Computed gap between filled and empty levels and defect formation energy of point defects in crystals that contain nitrogen

Using Quantum ESPRESSO with PBEsol, I obtained gap between filled and empty levels and defect formation energy for 8 point defects in crystals that contain nitrogen. These are listed in the table.

| crystal | crystal structure | defect | gap between filled and empty levels (eV) | defect formation energy (eV) |
|---|---|---|---|---|
| ScAlN2 | P4/mmm | Sc-on-Al antisite, cell of 32 atoms | 0.49 | −2.145 |
| Ga3AlN4 | P-43m | Al-on-Ga antisite, cell of 32 atoms | 2.39 | −1.740 |
| Ga4AsN3 | P-43m | As vacancy, cell of 31 atoms | 0.00 | 0.744 |
| GaIn2N3 | Pm | N vacancy (site 4 of 6), cell of 23 atoms | 0.00 | 2.008 |
| GaAl3N4 | P-42m | Li interstitial, −3% biaxial strain in the (001) plane, cell of 33 atoms | 0.00 | 2.444 |
| Sc3Ga2N5 | C2/m | N vacancy (site 3 of 3), cell of 29 atoms | 0.00 | 3.156 |
| Mg2SiSnN4 | I-4 | Si interstitial, cell of 33 atoms | 0.92 | 4.404 |
| SrSiN2 | P2_1/c | N vacancy (3-fold site), cell of 31 atoms | 0.28 | 4.417 |

For the 3 crystals that contain aluminium, the gap between filled and empty levels averages 0.96 eV. For all other crystals in the table it averages 0.24 eV. The defect formation energy and the gap between filled and empty levels do not appear to be related in any clear way here.

All defects are taken as neutral. Their energies refer to atoms exchanged with the pure elements.